Results for point defects in crystals that contain tin (maximum shift of a host atom, outward shift of the neighbours and defect formation energy)

What follows are calculated maximum shift of a host atom, outward shift of the neighbours and defect formation energy for 11 point defects in crystals that contain tin. I did the calculations in SevenNet at the SevenNet-l3i5 level.

```
crystal,crystal structure,defect,max. shift of a host atom (Å),mean outward shift of neighbours (Å),defect formation energy (eV)
Si2Ge3Sn,P3m1,"Sn vacancy (site 1 of 2), cell of 35 atoms",0.53,-0.482,1.168
SiGe4Sn3,P3m1,"Sn vacancy (site 3 of 3), cell of 31 atoms",0.36,-0.359,1.227
Si3Ge2Sn,Imm2,"Ge vacancy (next to 2 Ge and 2 Sn), cell of 29 atoms",0.45,-0.352,1.103
Hf2TiSnO8,Immm,"O vacancy (next to 2 Hf and 1 Sn), cell of 23 atoms",0.41,-0.019,4.876
Li2CdGe2Sn,R3m,"Cd vacancy, cell of 23 atoms",0.20,-0.016,0.885
MgSnN2,R3m,"N vacancy (next to 1 Mg and 3 Sn), cell of 27 atoms",0.15,-0.009,1.657
SnSiO4,P-42_1m,"O vacancy (3-fold site), cell of 23 atoms",0.59,0.007,3.790
BaAg2SnSe4,I222,"Ba vacancy, cell of 31 atoms",0.28,0.092,4.958
VFe2Sn,Heusler,"Sn-on-Fe antisite, cell of 32 atoms",0.19,0.171,2.606
Si3Sn9O16,C222,"Sn vacancy (site 2 of 3), cell of 27 atoms",0.62,0.237,2.407
SnSeS,–,"Se vacancy, sheet, cell of 35 atoms",0.32,0.296,0.379
```

Outward shift of the neighbours and maximum shift of a host atom don't seem to be connected here in any obvious way. The outward shift of the neighbours ranges from -0.482 Å for the Sn vacancy in Si2Ge3Sn up to 0.296 Å for the Se vacancy in SnSeS.